Calculations with r2SCAN in GPAW 26.7.0 provided the change in volume per atom and distance to the site's neighbours of the 9 point defects in crystals that contain copper collected in the following table.

```json
[
  {"crystal": "SrCu2As2", "crystal structure": "P-3m1", "defect": "25% S", "change in volume (%)": -2.26, "mean distance to neighbours (Å)": 2.4644},
  {"crystal": "CaCuP", "crystal structure": "P6_3/mmc", "defect": "S-doped, cell of 24 atoms", "change in volume (%)": 0.24, "mean distance to neighbours (Å)": 2.3936},
  {"crystal": "ScCuSe2", "crystal structure": "I-42d", "defect": "25% Cd", "change in volume (%)": 0.30, "mean distance to neighbours (Å)": 2.6421},
  {"crystal": "SrCuO2", "crystal structure": "P4/mmm", "defect": "25% Al", "change in volume (%)": 0.64, "mean distance to neighbours (Å)": 1.8373},
  {"crystal": "Ti2CuS4", "crystal structure": "spinel", "defect": "12.5% Cl", "change in volume (%)": 1.24, "mean distance to neighbours (Å)": 2.5675},
  {"crystal": "Cu3Ag", "crystal structure": "C2/m", "defect": "8.33% Pd", "change in volume (%)": 1.88, "mean distance to neighbours (Å)": 2.6719},
  {"crystal": "SrCu2Sb2", "crystal structure": "P4/nmm", "defect": "25% Bi", "change in volume (%)": 2.23, "mean distance to neighbours (Å)": 2.7297},
  {"crystal": "SrGaCu2", "crystal structure": "R-3m", "defect": "25% Cd", "change in volume (%)": 2.51, "mean distance to neighbours (Å)": 2.5965},
  {"crystal": "Ba2YCu3O6", "crystal structure": "P4/mmm", "defect": "16.7% C", "change in volume (%)": 3.60, "mean distance to neighbours (Å)": 1.8761}
]
```

The change in volume per atom does not follow the distance to the site's neighbours in any recognizable way across the crystals listed. Of all the entries, SrCu2Sb2 with 25% Bi shows the largest distance to the site's neighbours (2.7297 Å), while SrCuO2 with 25% Al shows the smallest distance to the site's neighbours (1.8373 Å).